# Calculated band gap and volume per atom for crystals of space group R3m that contain selenium

The following 9 crystals of space group R3m that contain selenium were calculated with rev-vdW-DF2 in VASP. The table gives their band gap and volume per atom. Mean atomic masses are taken from the chemical formulas, not from the calculations.

| crystal | band gap (eV) | volume per atom (Å³) | mean atomic mass (u) |
|---|---|---|---|
| Mo4Se7S | 0.8 | 20.2 | 80.72 |
| PtSeS | 0.2 | 20.3 | 102.04 |
| HfSeS | 0.2 | 23.4 | 96.51 |
| BiSb3Se6 | 0.0 | 27.5 | 104.81 |
| InGe2SbSe5 | 0.0 | 25.3 | 86.30 |
| ZrPbSe2S | 0.0 | 26.6 | 97.69 |
| Pt8TeSe7 | 0.0 | 20.3 | 140.06 |
| GaSbTeSe2 | 0.0 | 26.0 | 95.41 |
| Ge3Bi2Te4Se2 | 0.0 | 28.8 | 118.56 |

As a rule, the band gap falls as the volume per atom rises, although individual crystals deviate. One exception is HfSeS compared with Pt8TeSe7. Its volume per atom of 23.4 Å³ exceeds the 20.3 Å³ of Pt8TeSe7, while its band gap of 0.2 eV is larger than the 0.0 eV of Pt8TeSe7.

For Mo4Se7S and PtSeS, the volume per atom hardly differs (20.2 Å³ against 20.3 Å³), whereas the band gap differs markedly (0.8 eV against 0.2 eV). Averaged over the 3 crystals that contain antimony, the volume per atom is 26.3 Å³. For the rest of the table the mean is 23.3 Å³.